**Mean nearest-neighbour distances of crystals that contain phosphorus**

The table below lists the mean nearest-neighbour distances of 11 crystals that contain phosphorus, as calculated with PBEsol in GPAW 26.7.0. Unlike the other quantities, the mean atomic mass is not calculated but derived from the chemical formula. It should be borne in mind that such calculations cannot show whether every one of these crystals can be synthesised. Some are known only on paper.

```
crystal            mean nearest-neighbour distance (Å)  mean atomic mass (u)
TiSiP2O (Cc)                                     1.923                    31
AlBSbP (R3m)                                     2.148                    48
SrPCl (I4mm)                                     2.506                    51
Al2B2Sb2AsP (R3m)                                2.188                    53
Cu6BiPS8 (F-43m)                                 2.243                    55
BiP6 (C2/m)                                      2.361                    56
Y3InP2N2 (P4/mmm)                                2.600                    59
CdGeAs4P2 (P-6m2)                                2.601                    68
Cu3SbP (P-6m2)                                   2.268                    69
Bi4P4Te3S3 (P2/m)                                2.562                   103
In3BiAsP (Imm2)                                  2.652                   110
```

A larger mean nearest-neighbour distance is, for the most part, accompanied by a higher mean atomic mass. SrPCl departs from this trend. Its mean nearest-neighbour distance is larger than that of Cu6BiPS8 (2.506 Å against 2.243 Å), yet its mean atomic mass is lower (51 u against 55 u). A similar exception is presented by Y3InP2N2 and Cu3SbP. Of the two, Y3InP2N2 has the larger mean nearest-neighbour distance (2.600 Å and 2.268 Å, respectively), while its mean atomic mass of 59 u is nonetheless lower than the value of 69 u obtained for Cu3SbP. Of the crystals listed, In3BiAsP has the largest mean nearest-neighbour distance, at 2.652 Å, and TiSiP2O the smallest mean nearest-neighbour distance, at 1.923 Å.